Crystals that contain zinc: mean nearest-neighbour distance and band gap

Calculations with LDA in SIESTA gave the mean nearest-neighbour distance and band gap shown here for 10 crystals that contain zinc. The mean atomic mass is not a calculated result. It follows from the chemical formula.

```
crystal	structure	mean nearest-neighbour distance (Å)	band gap (eV)	mean atomic mass (u)
Mg2Zn4Ga3InO12	Pm	1.94	1.071	37.6
Zn2Ga3InO8	R-3m	1.98	2.192	41.6
MgZn2S3	R3m	2.33	2.522	41.9
ZnAl2S4	spinel	2.34	2.307	35.4
Zn4TeSe2S	Cm	2.40	1.079	72.4
Ta2ZnS4	P-3m1	2.46	0.000	79.4
Zn3CuSn2	Pmm2	2.56	0.000	82.9
ZnSe2	P6_3/mmc	2.58	0.000	74.4
Zn3Pt3Si2	Pmmm	2.61	0.000	104.7
ZnInSbTe	R3m	2.66	0.243	107.4
```

The table shows a tendency for the mean atomic mass to be lower in crystals whose band gap is larger. An exception is ZnInSbTe: its band gap is larger than that of Ta2ZnS4 (0.243 eV against 0.000 eV), but its mean atomic mass is higher (107.4 u against 79.4 u). For Mg2Zn4Ga3InO12 and Zn4TeSe2S, the band gap is 1.071 eV and 1.079 eV respectively, nearly the same, whereas the mean atomic mass is 37.6 u and 72.4 u.